# Calculated mean nearest-neighbour distance and net spin moment per atom of sheets that contain selenium

For 7 sheets that contain selenium, the mean nearest-neighbour distance and net spin moment per atom were calculated with PBEsol, using VASP, and the results are collected in the following table.

```
crystal     mean nearest-neighbour distance (Å)  net moment per atom (μB)
TaCrSe4                                   2.495                     0.409
VTeSe                                     2.522                     0.276
ZrHfVSe6                                  2.670                     0.209
IrMoSe4                                   2.518                     0.166
Hf2V2Se5S3                                2.470                     0.161
Zr2V2Se5S3                                2.476                     0.155
Zr2VWSe8                                  2.554                     0.104
```

No clear relation between the mean nearest-neighbour distance and the net spin moment per atom can be seen in this table. The net spin moment per atom ranges from 0.104 μB for Zr2VWSe8 to 0.409 μB for TaCrSe4.